Below, the table shows the volume per atom, density, minimum direct gap and formation energy of 13 crystals that contain aluminium, as we calculate them with PBE in VASP 6.6.1.

```
crystal     structure  volume per atom (Å³)  density (g/cm³)  minimum direct gap (eV)  formation energy (eV/atom)
AlBiO3            R3m                  11.5             8.17                     3.02                      -2.076
Ta3Al3N8         R-3m                  11.0             7.90                     1.59                      -1.029
LuAl2N3          Immm                  10.4             7.20                     2.10                      -1.198
Sc2Al2InN5       R-3m                  10.6             5.15                     1.71                      -1.099
AlBiO4         P3_121                  16.7             4.97                     1.25                      -1.514
YAlN2        I4_1/amd                  12.0             4.96                     1.16                      -1.212
Al2GaSbN2        P2_1                  15.3             4.95                     1.09                      -0.463
Al3InSb4          R3m                  31.7             4.47                     0.56                      -0.140
YAl5N6           C2/m                   9.6             4.43                     1.88                      -1.143
AlGa4InP6        P3m1                  21.7             3.86                     0.94                      -0.398
Al2InP3          Imm2                  22.5             3.22                     1.69                      -0.492
AlAsO4         P3_121                  14.6             3.15                     3.91                      -1.984
AlCl3            P321                  22.1             2.50                     2.69                      -1.297
```

Most crystals follow one pattern here: the higher the formation energy, the smaller the minimum direct gap. The trend breaks for YAl5N6 and AlBiO4. Although the formation energy of YAl5N6 is higher (-1.143 eV/atom, compared with -1.514 eV/atom for AlBiO4), the minimum direct gap of YAl5N6 is larger (1.88 eV, compared with 1.25 eV). The minimum direct gap ranges from 0.56 eV for Al3InSb4 up to 3.91 eV for AlAsO4.